For 10 crystals that contain cobalt we calculated the density of states near the Fermi level, degree of spin polarisation near the Fermi level and maximum atomic spin moment with WC, using FLEUR. The results are collected in the table below. The crystal structures used in these calculations had previously been relaxed with r2SCAN. Unlike the other columns, the mean atomic mass is obtained from the formula rather than from the calculations.

| crystal | structure | DOS within 0.2 eV of the Fermi level (states/eV per atom) | mean atomic mass (u) | degree of spin polarisation (%) | max. spin moment of an atom (μB) |
|---|---|---|---|---|---|
| CoRu3 | Pmm2 | 1.0 | 90.54 | 1.32 | 0.482 |
| Co6WMo | P-6m2 | 0.8 | 79.17 | 2.33 | 0.367 |
| ZrCo | CsCl type | 1.0 | 75.08 | 8.94 | 0.968 |
| CoRu | NiAs type | 1.4 | 80.00 | 14.76 | 1.239 |
| Fe7Co | Im-3m | 0.8 | 56.23 | 28.93 | 2.459 |
| MnFe3Co2 | P-3m1 | 1.0 | 56.72 | 29.59 | 2.642 |
| CoSi | CsCl type | 0.9 | 43.51 | 56.86 | 0.521 |
| Fe3Co2Pd | P-3m1 | 1.1 | 65.30 | 74.00 | 2.826 |
| Fe3Co2Pt | P-3m1 | 1.2 | 80.08 | 74.11 | 2.829 |
| Fe3Co2Ni | P-3m1 | 1.2 | 57.35 | 75.18 | 2.748 |

Broadly speaking, the maximum atomic spin moment follows the degree of spin polarisation near the Fermi level: where one is higher, the other is usually larger. The comparison of CoSi with CoRu runs counter to this trend. Although CoSi has the higher degree of spin polarisation near the Fermi level of the two (56.86 % against 14.76 %), its maximum atomic spin moment is smaller (0.521 μB against 1.239 μB).